The table below lists the maximum atomic spin moments of 11 crystals of space group P4/mmm, which I calculated with RPBE in GPAW 26.7.0. Structure relaxation was done earlier, with PBEsol. Mean atomic mass is taken from the formula and is not an output of the runs.

```
crystal    mean atomic mass (u)  max. spin moment of an atom (μB)
FePt6Si                   156.8                               3.3
BaMnAu2                   146.6                               3.9
FeW                       119.8                               2.6
NiPd                       82.6                               0.8
FePd                       81.1                               2.9
Al2CoPt                    77.0                               0.8
ZnCo2Sn                    75.5                               0.3
InCo6BiN2                  70.5                               1.0
FeCu                       59.7                               2.5
BaFe2PbO6                  55.2                               2.9
BaYMn2O5                   46.2                               3.5
```

In this set, knowing the maximum atomic spin moment of a crystal tells me little about its mean atomic mass. Averaged over the 3 crystals that contain cobalt, the maximum atomic spin moment is 0.7 μB. For the rest it is 2.8 μB.